Elemental crystals: density of states near the Fermi level and Fermi velocity

Here are the calculated density of states near the Fermi level and Fermi velocity of 13 elemental crystals. Method: RPBE, run in Elk. Before the calculations, the structures were relaxed with PBE.

```
crystal	structure	DOS within 0.2 eV of the Fermi level (states/eV per atom)	mean Fermi velocity (×10⁵ m/s)
Co	fcc	1.171	3.74
Cu	fcc	0.310	10.72
Ti	bcc	2.306	2.95
Au	bcc	0.292	13.78
Cd	P6/mmm	0.415	12.80
Pt	fcc	1.896	4.08
Na	hcp	0.471	10.52
Zn	P6/mmm	0.319	12.82
In	bcc	0.485	14.25
In	P6/mmm	0.513	10.97
Ru	fcc	1.116	6.66
Ta	bcc	1.345	5.87
Pd	fcc	2.239	2.79
```

Where the density of states near the Fermi level is higher, the Fermi velocity is usually lower. Not all crystals follow this. In (bcc) has a higher density of states near the Fermi level than Cu, 0.485 states/eV per atom against 0.310 states/eV per atom. Its Fermi velocity, 14.25 ×10⁵ m/s, is still higher than the 10.72 ×10⁵ m/s of Cu. A further case is In (P6/mmm) against Na. With 0.513 states/eV per atom, In (P6/mmm)'s density of states near the Fermi level is higher than the 0.471 states/eV per atom of Na. Even so, In (P6/mmm)'s Fermi velocity of 10.97 ×10⁵ m/s is higher than the 10.52 ×10⁵ m/s of Na. The highest density of states near the Fermi level is found for Ti (2.306 states/eV per atom), the lowest density of states near the Fermi level for Au (0.292 states/eV per atom).